**Crystals that contain carbon: minimum direct gaps**

Using PBEsol as implemented in ABINIT 10.8.3, we obtain the minimum direct gaps of 11 crystals that contain carbon, shown in the table. Before these calculations, the crystal structures are relaxed with PBE. Only the mean atomic mass derives from the formula itself, not from the calculations.

```
crystal,minimum direct gap (eV),mean atomic mass (u)
Li4SiCO6 (C2),3.6,13.7
CO2 (P6_322),5.7,14.7
SiC (zinc blende),4.5,20.0
SiC (R3m),3.2,20.0
SiC (wurtzite),3.8,20.0
Al2CO (P-6m2),1.7,20.5
Al4C3 (R-3m),1.9,20.6
Si4GeC5 (Cm),1.9,24.5
TiSiC2 (P3m1),1.3,25.0
SnCO4 (I-4),3.2,32.5
Ag4SiCO6 (C2),0.8,47.3
```

In most cases, the crystal with the larger minimum direct gap has the lower mean atomic mass. Compared with Al2CO, SnCO4 has a larger minimum direct gap (3.2 eV against 1.7 eV) but a higher mean atomic mass (32.5 u against 20.5 u), contrary to the trend. With 5.7 eV, CO2 tops the table in minimum direct gap, and Ag4SiCO6 comes last with 0.8 eV.